Calculated values only: mean nearest-neighbour distance, density and density of states near the Fermi level of 8 crystals of space group R-3m that contain silver, obtained with VASP at the PBE level. The column for mean atomic mass is taken from the formula of each crystal.

| crystal | mean nearest-neighbour distance (Å) | mean atomic mass (u) | density (g/cm³) | DOS within 0.2 eV of the Fermi level (states/eV per atom) |
|---|---|---|---|---|
| EuAgO2 | 2.127 | 73 | 6.8 | 1.0 |
| Y2AlAg5 | 2.926 | 93 | 7.6 | 0.6 |
| Nb2Cu3Ag | 2.642 | 81 | 9.0 | 1.6 |
| Li4InAgSn2 | 2.831 | 61 | 5.4 | 0.3 |
| LiY3Ag2Pd2 | 2.838 | 88 | 6.2 | 0.7 |
| Ag2Au5 | 2.918 | 172 | 15.9 | 0.3 |
| Ag2PSe | 2.652 | 81 | 7.0 | 0.5 |
| FeAg2O2 | 2.268 | 61 | 8.1 | 0.7 |

The mean atomic mass mostly follows the mean nearest-neighbour distance: the larger the one, the higher the other, with some exceptions. Compare Li4InAgSn2 with Nb2Cu3Ag. The mean nearest-neighbour distance of Li4InAgSn2 is 2.831 Å, that of Nb2Cu3Ag 2.642 Å, and yet the mean atomic mass of Li4InAgSn2 (61 u) is lower than that of Nb2Cu3Ag (81 u).